### Distance to the site's neighbours, change in volume per atom and substitution energy of point defects in crystals that contain iridium

We ran PET-OMAD-S calculations in UPET 0.3.1 for 17 point defects in crystals that contain iridium. The table shows the resulting distance to the site's neighbours, change in volume per atom and substitution energy.

<table>
<tr><th>crystal</th><th>crystal structure</th><th>defect</th><th>mean distance to neighbours (Å)</th><th>change in volume (%)</th><th>substitution energy (eV)</th></tr>
<tr><td>IrWO5</td><td>Amm2</td><td>Ta-doped, cell of 28 atoms</td><td>1.977</td><td>0.7</td><td>-2.4</td></tr>
<tr><td>IrO2</td><td>P4_2/mnm</td><td>In-doped, cell of 24 atoms</td><td>2.092</td><td>2.6</td><td>-1.0</td></tr>
<tr><td>LaIrGe3</td><td>I4mm</td><td>As-doped, cell of 25 atoms</td><td>2.397</td><td>0.2</td><td>-0.2</td></tr>
<tr><td>Ir2P</td><td>antifluorite</td><td>Te-doped, cell of 24 atoms</td><td>2.550</td><td>3.6</td><td>3.6</td></tr>
<tr><td>IrGe4</td><td>P3_121</td><td>Pt-doped, cell of 30 atoms</td><td>2.594</td><td>0.4</td><td>0.1</td></tr>
<tr><td>AlIr</td><td>CsCl type</td><td>Ga-doped, cell of 32 atoms</td><td>2.597</td><td>0.2</td><td>1.1</td></tr>
<tr><td>BaIr2P2</td><td>I4/mmm</td><td>Se-doped, cell of 25 atoms</td><td>2.623</td><td>0.8</td><td>1.0</td></tr>
<tr><td>IrRu</td><td>R-3m</td><td>Pt-doped, cell of 32 atoms</td><td>2.711</td><td>0.3</td><td>0.0</td></tr>
<tr><td>IrSnSe</td><td>P2_1/c</td><td>In-doped, cell of 36 atoms</td><td>2.730</td><td>0.1</td><td>0.6</td></tr>
<tr><td>Al3Cu2Ir</td><td>Cmmm</td><td>Zn-doped, cell of 24 atoms</td><td>2.744</td><td>-0.3</td><td>0.3</td></tr>
<tr><td>Zr2Ir</td><td>I4/mcm</td><td>Cu-doped, cell of 24 atoms</td><td>2.774</td><td>-1.1</td><td>1.6</td></tr>
<tr><td>HfIr3</td><td>Cu3Au type</td><td>Pt-doped, cell of 32 atoms</td><td>2.784</td><td>0.1</td><td>-0.5</td></tr>
<tr><td>PtIrMo6</td><td>Pm-3</td><td>Ag-doped, cell of 32 atoms</td><td>2.788</td><td>0.2</td><td>2.0</td></tr>
<tr><td>Sc4Ir7Si6</td><td>Im-3m</td><td>Zr-doped, cell of 34 atoms</td><td>2.857</td><td>0.2</td><td>0.1</td></tr>
<tr><td>Hf4CoIr3Sb4</td><td>P-43m</td><td>Sn-doped, cell of 24 atoms</td><td>2.934</td><td>0.1</td><td>0.3</td></tr>
<tr><td>Ti6Al16Ir7</td><td>Fm-3m</td><td>Nb-doped, cell of 29 atoms</td><td>3.015</td><td>0.0</td><td>0.1</td></tr>
<tr><td>ScIr2</td><td>cubic Laves</td><td>Mg-doped, cell of 24 atoms</td><td>3.061</td><td>-0.2</td><td>1.5</td></tr>
</table>

In this table, the change in volume per atom tends to drop as the distance to the site's neighbours rises. Se-doped BaIr2P2 breaks the pattern when set beside As-doped LaIrGe3. Its distance to the site's neighbours is larger (2.623 Å against 2.397 Å). Its change in volume per atom, however, is larger (0.8 % against 0.2 %). The defects are neutral. Their energies are for atoms exchanged with the pure elements.